Computed mean nearest-neighbour distance and formation energy of crystals that contain phosphorus

Below are mean nearest-neighbour distance and formation energy of 17 crystals that contain phosphorus, calculated with PW91 using SIESTA 5.4.2.

\begin{tabular}{lrrr}
\hline
crystal & structure & mean nearest-neighbour distance (Å) & formation energy (eV/atom) \\
\hline
Ti2P4Te & P-6m2 & 2.4285 & 0.0123 \\
In2AsP & R-3m & 2.8234 & -0.0377 \\
In5Sb4P & R3m & 2.7923 & -0.1285 \\
In3SbAsP & Pm & 2.6721 & -0.1697 \\
Ti2P4S & P-6m2 & 2.3680 & -0.1815 \\
Ga8SbP5N2 & R3m & 2.2612 & -0.2188 \\
Ga7As2P3N2 & Imm2 & 2.2758 & -0.2775 \\
AlBP2 & R3m & 2.1208 & -0.3054 \\
Ga3In2P5 & R3m & 2.4429 & -0.3217 \\
Al2InAsP2 & P3m1 & 2.4508 & -0.4673 \\
AlGaPN & P3m1 & 2.0583 & -0.4852 \\
Al4As3P & Cm & 2.4435 & -0.5878 \\
ZrHfPdP & P2\_1/m & 2.6023 & -0.9547 \\
BaMoAsPO8 & Cm & 1.7718 & -2.0015 \\
LiMnPO4 & R-3 & 1.6797 & -2.1340 \\
LiMnPO4 & I-4 & 1.7042 & -2.1826 \\
TaNbP2O10 & P4mm & 1.6254 & -2.5671 \\
\hline
\end{tabular}

On the whole, mean nearest-neighbour distance follows formation energy: where the formation energy is higher, the mean nearest-neighbour distance tends to be larger. Compare Ga8SbP5N2 with ZrHfPdP. Ga8SbP5N2 has the higher formation energy, -0.2188 eV/atom against -0.9547 eV/atom, and still its mean nearest-neighbour distance of 2.2612 Å is smaller than the 2.6023 Å of ZrHfPdP. Formation energy ranges from -2.5671 eV/atom for TaNbP2O10 up to 0.0123 eV/atom for Ti2P4Te.